## Point defects in crystals that contain oxygen and their calculated gap between filled and empty levels and maximum atomic spin moment

This table covers 11 point defects in crystals that contain oxygen. For each crystal it gives the gap between filled and empty levels and maximum atomic spin moment. The values come from calculations with r2SCAN+D3(BJ), run in the unnamed plane-wave code. The geometries come from an earlier relaxation with HSE06, a separate method.

| crystal | crystal structure | defect | gap between filled and empty levels (eV) | max. spin moment of an atom (μB) |
|---|---|---|---|---|
| SrRuTeO6 | P312 | O vacancy, cell of 26 atoms | 0.6 | 1.3 |
| Y2O3 | Ia-3 | far pair of Au dopants, cell of 40 atoms | 0.7 | 0.9 |
| BaTiO3 | R3m | Si-doped, cell of 35 atoms | 1.3 | 0.7 |
| LiNbO3 | R3c | La-doped, cell of 40 atoms | 1.0 | 0.6 |
| CaTa4O11 | P6_322 | P-doped, cell of 32 atoms | 1.3 | 0.5 |
| TiBi2O5 | Cmc2_1 | P-doped, cell of 32 atoms | 0.9 | 0.5 |
| InAgSe2O8 | C2/m | N-doped, cell of 48 atoms | 0.7 | 0.5 |
| CaAl2O4 | P2_1/m | Ag-doped, cell of 28 atoms | 0.8 | 0.4 |
| ZnAlNO | Pca2_1 | C-doped, cell of 32 atoms | 0.9 | 0.4 |
| Cd5S4O | I-4m2 | P-doped, cell of 30 atoms | 0.3 | 0.4 |
| KZn2BBr2O3 | R32 | As-doped, cell of 36 atoms | 1.1 | 0.2 |

In this table, the maximum atomic spin moment and the gap between filled and empty levels show no clear relation. Among these crystals, the maximum atomic spin moment is largest for the O vacancy in SrRuTeO6 (1.3 μB). It is smallest for As-doped KZn2BBr2O3 (0.2 μB).